This table lists 8 crystals of the Cu3Au type that contain iridium. For each one it gives the density and lattice parameter a. All values were calculated with PET-MAD-S 1.6 in UPET.

```
crystal  density (g/cm³)   a (Å)
TaIr3              21.15  3.9034
ScIr3              17.07  3.9249
VIr3               18.79  3.8135
FeIr3              19.72  3.7627
NbIr3              18.74  3.9005
PaIr3              19.69  4.0838
Cu3Ir              13.02  3.6553
ZrIr3              17.89  3.9579
```

Sort by the density and look at the lattice parameter a. It jumps around. No clear relation. Look at VIr3 18.79 g/cm³, NbIr3 18.74 g/cm³, TaIr3 21.15 g/cm³. One element walking down its group. The density changes direction along the way. Which crystal has the highest density? That's TaIr3, at 21.15 g/cm³. The lowest belongs to Cu3Ir, at 13.02 g/cm³.